The electron affinity and band gap of films with (001) faces compared

Here we look at 7 films with (001) faces. Their electron affinity and band gap, given in the table, come from calculations with LDA carried out in CP2K. The calculations were done on structures relaxed beforehand with a separate method, r2SCAN.

| crystal | crystal structure | film | electron affinity (eV) | band gap (eV) |
|---|---|---|---|---|
| YSc4N5(001) | I4/m | 4.6 Å | 3.110 | 0.5 |
| Rb2CuBr2Cl2(001) | Cmce | 10.7 Å | 5.735 | 0.5 |
| Cs2Se(001) | Pnma | 5.3 Å | 1.268 | 1.1 |
| KNaTe(001) | Pnma | 4.6 Å | 1.563 | 1.9 |
| NaIO4(001) | I4_1/a | 11.4 Å | 5.964 | 2.4 |
| MgInBr3(001) | Pnma | 7.6 Å | 3.335 | 3.2 |
| NaMgF3(001) | Pnma | 5.4 Å | 2.642 | 5.5 |

The electron affinity is largest for NaIO4(001), at 5.964 eV, and smallest for Cs2Se(001), at 1.268 eV. The band gap does not follow the electron affinity in any obvious way here.